Table: band gap, maximum atomic spin moment and mean nearest-neighbour distance for crystals of four elements

Here I collect 10 crystals of four elements together with their band gap, maximum atomic spin moment and mean nearest-neighbour distance. All values come from my own HISS calculations in the unnamed code.

\begin{tabular}{lrrrr}
\hline
crystal & structure & band gap (eV) & max. spin moment of an atom (μB) & mean nearest-neighbour distance (Å) \\
\hline
ZrTiV2O8 & P1 & 3.5 & 0.84 & 1.835 \\
HfVSn2O8 & Immm & 4.1 & 0.88 & 1.976 \\
Mg4ZnNi3O8 & P-6m2 & 3.7 & 1.76 & 2.005 \\
CoNiPd4Sn2 & Pmmm & 0.0 & 1.92 & 2.730 \\
KLiMnCl6 & P312 & 2.8 & 3.34 & 2.399 \\
KNaMnCl6 & P312 & 2.9 & 3.34 & 2.431 \\
KMnAgCl6 & P312 & 1.9 & 3.37 & 2.431 \\
FeCoRuGe & R-3m & 0.0 & 3.48 & 2.526 \\
FeCoRuGe & P3m1 & 0.0 & 3.50 & 2.484 \\
Ba2TaFeO6 & Fm-3m & 3.8 & 4.28 & 2.166 \\
\hline
\end{tabular}

On the whole, crystals with a larger band gap have a smaller mean nearest-neighbour distance, though the rule is not strict. Not every pair fits. For Ba2TaFeO6 and ZrTiV2O8 the band gap is 3.8 eV and 3.5 eV, the mean nearest-neighbour distance 2.166 Å and 1.835 Å, so Ba2TaFeO6 has the larger mean nearest-neighbour distance in spite of its larger band gap. The mean band gap is 0.0 eV for the 3 crystals that contain cobalt and 3.2 eV for all others.